**A table of density of states near the Fermi level and Fermi velocity for crystals that contain hafnium**

For 13 crystals that contain hafnium, we calculated the density of states near the Fermi level and Fermi velocity using revTPSS as implemented in VASP 6.6.1, and the results are collected here. The geometries used here come from earlier relaxations with PBEsol. Unlike the other columns, the mean atomic mass follows from the composition.

| crystal | DOS within 0.2 eV of the Fermi level (states/eV per atom) | mean atomic mass (u) | mean Fermi velocity (×10⁵ m/s) |
|---|---|---|---|
| HfCrC2 (P4/mmm) | 0.54 | 63.63 | 3.06 |
| HfMoC2 (R-3m) | 0.31 | 74.62 | 5.21 |
| Hf3Zn (Pmm2) | 0.86 | 150.21 | 2.18 |
| ZrHfCN (R3m) | 0.24 | 73.93 | 8.70 |
| HfWC2 (R-3m) | 0.27 | 96.59 | 6.24 |
| SrHfBr2 (P-3m1) | 0.45 | 106.48 | 3.06 |
| Hf2NiCu (Amm2) | 0.98 | 119.80 | 2.19 |
| ZrHfCN (P4/mmm) | 0.23 | 73.93 | 8.66 |
| HfNbCN (R3m) | 0.32 | 74.35 | 6.95 |
| HfWN2 (P-6m2) | 0.16 | 97.59 | 2.68 |
| Hf2CO (R-3m) | 0.26 | 96.25 | 7.31 |
| HfAlC2 (P4/mmm) | 0.58 | 57.37 | 4.42 |
| HfCoSi (half-Heusler) | 1.17 | 88.50 | 1.90 |

HfCoSi shows the highest density of states near the Fermi level in the table, at 1.17 states/eV per atom, while HfWN2 shows the lowest, at 0.16 states/eV per atom. The Fermi velocity and the density of states near the Fermi level broadly move in opposite directions: where the Fermi velocity is higher, the density of states near the Fermi level is mostly lower. Compare HfNbCN and HfWN2: the Fermi velocity is higher for HfNbCN (6.95 ×10⁵ m/s against 2.68 ×10⁵ m/s), while the density of states near the Fermi level of HfNbCN is higher (0.32 states/eV per atom against 0.16 states/eV per atom).